The following values of maximum atomic spin moment and maximum gap near the Fermi level were obtained by calculation for 11 point defects in crystals that contain oxygen. All calculations used B3LYP as implemented in the unnamed code. Structural relaxation had been carried out earlier with PBEsol, not with the method of these calculations.

| crystal | crystal structure | defect | max. spin moment of an atom (μB) | max. gap near the Fermi level (eV) |
|---|---|---|---|---|
| Fe2TeSO8F2 | C2 | Ni-doped, cell of 28 atoms | 3.988 | 2.66 |
| MgCr2O4 | I4_1/amd | Cr-on-Mg antisite, cell of 28 atoms | 2.879 | 2.40 |
| Ti2AlCuO6 | R3 | Al vacancy, cell of 39 atoms | 0.741 | 1.26 |
| WMoO6 | P4/nmm | N-doped, cell of 32 atoms | 0.609 | 0.52 |
| LaYAl2O6 | R32 | Al vacancy, cell of 39 atoms | 0.505 | 5.23 |
| ScAlGa2O6 | R3 | Al vacancy, cell of 39 atoms | 0.493 | 3.95 |
| InGaZnO4 | R3m | Cd-doped, cell of 28 atoms | 0.402 | 1.77 |
| ZrTi3O8 | P2 | P-doped, cell of 24 atoms | 0.369 | 1.16 |
| MgZn3O4 | P-4m2 | P-doped, cell of 32 atoms | 0.289 | 0.72 |
| ScInSi2O7 | C2 | Pb-doped, cell of 44 atoms | 0.172 | 2.80 |
| KBe2BO3F2 | R32 | F vacancy, cell of 35 atoms | 0.056 | 5.60 |

Among these crystals the maximum atomic spin moment is largest for Ni-doped Fe2TeSO8F2 (3.988 μB) and smallest for the F vacancy in KBe2BO3F2 (0.056 μB). In this table the maximum gap near the Fermi level and the maximum atomic spin moment show no clear relation.